Computed effective hole mass and mean nearest-neighbour distance of selected crystals that contain strontium

For each of 8 crystals that contain strontium, the table lists the effective hole mass and mean nearest-neighbour distance. These are computed values, obtained with PBEsol as implemented in VASP.

| crystal | structure | hole mass (mₑ) | mean nearest-neighbour distance (Å) |
|---|---|---|---|
| Sr2Nb2O7 | Cmc2_1 | 1.85 | 2.013 |
| Sr2ZrO4 | I4/mmm | 1.46 | 2.160 |
| SrCaTiSnO6 | Pmmm | 1.09 | 2.117 |
| SrLi2SnS4 | I-42m | 0.78 | 2.494 |
| Sr4SeS3 | Pm-3m | 0.46 | 3.018 |
| Sr3SeO2 | I4/mmm | 0.41 | 2.549 |
| SrSi2 | Pnma | 0.30 | 2.669 |
| Sr3PbO4 | Pm-3m | 0.16 | 2.571 |

In most cases, the crystals with a larger effective hole mass are those with a smaller mean nearest-neighbour distance. Compare Sr4SeS3 with Sr3PbO4. The effective hole mass of Sr4SeS3 is larger (0.46 mₑ against 0.16 mₑ), while its mean nearest-neighbour distance is larger (3.018 Å against 2.571 Å), contrary to the tendency.